Here are 10 crystals with the rock-salt structure, each with its volume per atom, density and density of states near the Fermi level as calculated using r2SCAN+SOC in the unnamed code.

```
crystal  volume per atom (Å³)  density (g/cm³)  DOS within 0.2 eV of the Fermi level (states/eV per atom)
ThTe                    31.58              9.5                                                       0.82
ThSe                    26.25              9.8                                                       0.68
ThS                     23.43              9.4                                                       0.61
WC                      10.39             15.6                                                       0.53
GaP                     16.76              5.0                                                       0.51
GaAs                    18.94              6.3                                                       0.50
ThN                     17.26             11.8                                                       0.46
TiN                      9.48              5.4                                                       0.41
TaN                     10.62             15.2                                                       0.40
TaC                     11.09             14.4                                                       0.30
```

No crystal in the table has a volume per atom above that of ThTe, which comes to 31.58 Å³, and none falls below that of TiN, at 9.48 Å³. Where the density of states near the Fermi level is higher, the volume per atom is usually larger as well. The trend is not without exceptions. The density of states near the Fermi level of WC is higher than that of ThN, 0.53 states/eV per atom compared with 0.46 states/eV per atom, but the volume per atom of WC is smaller: 10.39 Å³ against 17.26 Å³.